Distance to the site's neighbours, gap between filled and empty levels and change in volume per atom of point defects in crystals that contain oxygen

This table holds calculated distance to the site's neighbours, gap between filled and empty levels and change in volume per atom for 8 point defects in crystals that contain oxygen. The method was PBEsol, and the unnamed program.

| crystal | crystal structure | defect | mean distance to neighbours (Å) | gap between filled and empty levels (eV) | change in volume (%) |
|---|---|---|---|---|---|
| LaVO4 | I4_1/amd | 12.5% W | 1.78 | 0.000 | 0.9 |
| KNaLi6Pb2O8 | P1 | Mg-doped, cell of 36 atoms | 1.95 | 0.000 | 2.4 |
| ZnSiO3 | R-3 | 12.5% Sn | 2.04 | 3.326 | 3.5 |
| Mg2Zn3CdO6 | P3m1 | 16.7% Ga | 2.06 | 0.000 | 4.6 |
| PbO2 | Pa-3 | Bi-doped, cell of 48 atoms | 2.15 | 0.000 | 0.3 |
| MgZnO2 | Cm | La-doped, cell of 32 atoms | 2.25 | 0.000 | 4.9 |
| SrSnO3 | Imma | 4.17% P | 2.38 | 0.283 | 3.8 |
| Ca3SnO | Pm-3m | Sb-doped, cell of 40 atoms | 3.40 | 0.000 | −0.1 |

In this table the gap between filled and empty levels and the distance to the site's neighbours show no clear relation.